**Crystals that contain selenium: density and Young's modulus**

We calculated the density and Young's modulus of 10 crystals that contain selenium with LDA, using CP2K 2026.2. The table collects the results. The mean atomic mass is not a calculated result. It follows from the formula.

```
crystal       structure  density (g/cm³)  Young's modulus (GPa)  mean atomic mass (u)
Ge2Sn4Te3Se3       P2/m             6.47                     92                 103.3
Ga2SeS            P-6m2             4.69                     52                  62.6
TiSnSe2S2          C2/m             5.02                     53                  64.8
ZnSeO4           I4_1/a             5.08                     62                  34.7
Ga4Se3S            P3m1             4.94                     49                  68.5
TiSnSe4           P-3m1             5.93                     57                  80.4
InSbTe2Se           R3m             6.69                     46                 114.2
Zn4SeS3           P-43m             4.66                     94                  54.6
In2TeSe          P6_3mc             5.77                     34                 109.1
Hg4TeSe3           Pmm2             8.21                     40                 145.9
```

Crystals with a higher mean atomic mass mostly have a lower Young's modulus. Ga2SeS and Ge2Sn4Te3Se3 are one counterexample. The mean atomic mass of Ge2Sn4Te3Se3 (103.3 u) is higher than that of Ga2SeS (62.6 u), but the Young's modulus of Ge2Sn4Te3Se3 (92 GPa) is higher than that of Ga2SeS (52 GPa). The Young's modulus ranges from 34 GPa for In2TeSe up to 94 GPa for Zn4SeS3.